This table covers maximum atomic spin moments for 9 crystals of space group P-6m2. The numbers come from calculations. They were run in GPAW with LDA. The structures came from an earlier relaxation. That relaxation used PBEsol. The mean atomic mass is known from the formula alone. The calculations do not produce it.

```
crystal      max. spin moment of an atom (μB)  mean atomic mass (u)
Fe2CoPd                                   2.5                 69.26
TaVBe2P2                                  0.2                 51.98
Co3Ag                                     1.6                 71.17
ZrMn6Al3As3                               1.8                 55.89
InNi9Sn2                                  0.6                 73.37
TaMn6Al3As3                               1.7                 62.79
NiAgIr6                                   0.3                164.99
YFeNi3Cu                                  2.2                 64.06
Fe3N                                      1.8                 45.39
```

Compare the mean atomic mass with the maximum atomic spin moment. No clear pattern appears. The top value of the maximum atomic spin moment belongs to Fe2CoPd: 2.5 μB. The bottom value belongs to TaVBe2P2: 0.2 μB.